# Table of minimum optical phonon frequency and shear modulus for crystals of space group Pm

The following table reports calculated minimum optical phonon frequency and shear modulus for 12 crystals of space group Pm. The calculations were made with MACE-MPA-0, and MACE 0.3.16 was used throughout. The mean atomic mass is not a result of the calculations. It follows directly from the chemical formula.

```
crystal,mean atomic mass (u),min. optical phonon at Γ (cm⁻¹),shear modulus (GPa)
Ti4Ni4Si3Ge,48.59,109.0,82.7
Zr4Ti3TaSi8,57.13,88.8,98.4
MgZnCd2Se4,78.80,32.0,16.4
PdPt3TeSe3,132.02,33.5,18.7
Nb3MoSi4,60.88,83.2,80.6
Al4CoNiPt2,76.96,76.6,65.7
PdPt3Si4,100.50,34.0,65.8
Ni3RuSi3Ge,54.25,120.0,77.4
Zn3CuO4,40.46,73.2,29.8
Ti2NiMoSi4,45.34,128.5,67.0
NbW2CN2,83.44,69.0,63.6
Zr3HfSi3Ge,76.13,102.1,97.8
```

As a rule, the shear modulus and the minimum optical phonon frequency rise together in this table, although individual crystals may depart from this. The tendency does not hold for Zr4Ti3TaSi8 and Ti2NiMoSi4. With a shear modulus of 98.4 GPa, Zr4Ti3TaSi8 lies above Ti2NiMoSi4 at 67.0 GPa, yet the minimum optical phonon frequency of Zr4Ti3TaSi8 is lower, with 88.8 cm⁻¹ against 128.5 cm⁻¹. A further exception is found in PdPt3Si4 and Zn3CuO4: PdPt3Si4 has the higher shear modulus (65.8 GPa against 29.8 GPa), yet its minimum optical phonon frequency (34.0 cm⁻¹) is lower than that of Zn3CuO4 (73.2 cm⁻¹). At the upper end of the range in minimum optical phonon frequency stands Ti2NiMoSi4, with 128.5 cm⁻¹. At the lower end stands MgZnCd2Se4, with 32.0 cm⁻¹.